Below are 13 crystals of space group C2/m that contain molybdenum with their Debye temperature, formation energy and Poisson's ratio. All values are calculated, with MACE-MPA-0 in MACE.

| crystal | elastic Debye temperature (K) | formation energy (eV/atom) | Poisson's ratio |
|---|---|---|---|
| Nb2Mo4N3 | 404.2 | −0.47 | 0.38 |
| ZrTi2MoSi4 | 441.0 | −0.55 | 0.32 |
| NiRuMo | 347.9 | 0.04 | 0.37 |
| Nb2Mo3 | 391.2 | −0.08 | 0.36 |
| ZrTi2MoC4 | 794.7 | −0.65 | 0.23 |
| MoP2 | 523.2 | −0.47 | 0.27 |
| ZrTi2MoGe4 | 331.1 | −0.34 | 0.33 |
| Ti2Mo5 | 405.0 | −0.12 | 0.35 |
| Ti4CrMoN6 | 680.4 | −1.30 | 0.30 |
| TaMo7 | 420.4 | −0.06 | 0.34 |
| NbMo7 | 438.9 | −0.05 | 0.34 |
| ZrMo2N3 | 446.4 | −0.70 | 0.38 |
| Ta2NbMoC4 | 608.0 | −0.44 | 0.28 |

No crystal here has a formation energy above that of NiRuMo (0.04 eV/atom) or below that of Ti4CrMoN6 (−1.30 eV/atom). I find that a higher formation energy usually goes with a lower Debye temperature here. One deviation concerns NbMo7 and ZrTi2MoGe4: with −0.05 eV/atom against −0.34 eV/atom, NbMo7 has the higher formation energy, yet its Debye temperature, 438.9 K, is higher than the 331.1 K of ZrTi2MoGe4. Separating out the 3 crystals that contain nitrogen gives a mean formation energy of −0.82 eV/atom for them and −0.27 eV/atom for the rest.